For 9 crystals of space group P-4m2 that contain phosphorus, we calculate the shear modulus and band gap with LDA, running the calculations in SIESTA, and collect the results in the table below. The formula alone fixes the mean atomic mass, so this column is not a computed result.

```
crystal     shear modulus (GPa)  band gap (eV)  mean atomic mass (u)
In2BiP                       20          0.000                 117.4
In3AuP2Te2                   20          0.000                 107.3
InBP2                        59          0.000                  46.9
In2AsP                       31          0.185                  83.9
B2PN                        223          0.430                  16.7
LiIn3P2Te2                   16          0.760                  83.6
B2AsP                       144          0.964                  31.9
Al2AsP                       44          1.089                  40.0
GaAlP2                       50          1.410                  39.7
```

Where the shear modulus is higher, the mean atomic mass tends to be lower. The trend does not hold for In2BiP and LiIn3P2Te2. The shear modulus of In2BiP (20 GPa) exceeds that of LiIn3P2Te2 (16 GPa), while the mean atomic mass of In2BiP (117.4 u) is higher than the 83.6 u of LiIn3P2Te2. On average, the shear modulus comes to 142 GPa for the 3 crystals that contain boron and to 30 GPa for the rest. Measured band gaps are usually larger than those that LDA predicts.